Worked example: elastic constant C13, lattice parameter c and Young's modulus of crystals of space group I4_1md

Below are 11 crystals of space group I4_1md. For each one the elastic constant C13, lattice parameter c and Young's modulus were calculated with PET-MAD-S 1.6, using UPET.

```
crystal,C13 (GPa),c (Å),Young's modulus (GPa)
In2TeS2,10.26,11.04,30
NbN,141.99,10.34,517
NbBi,79.24,12.61,162
Ga2TeS2,15.44,10.21,55
MoP,126.58,11.22,279
Ga2TeSe2,11.33,10.79,45
TaSi,103.88,11.54,248
NbP,114.61,11.43,246
TaGe,101.71,11.76,277
NbAs,107.54,11.70,217
TaAs,96.07,11.60,230
```

NbN has the highest elastic constant C13 in the table, 141.99 GPa. The lowest elastic constant C13 belongs to In2TeS2, with 10.26 GPa. As a rule, the elastic constant C13 is higher in the crystals whose Young's modulus is higher. The rule is not strict. The trend has exceptions. One is TaGe. Its Young's modulus is 277 GPa, above the 246 GPa of NbP. But its elastic constant C13, 101.71 GPa, is lower than the 114.61 GPa of NbP.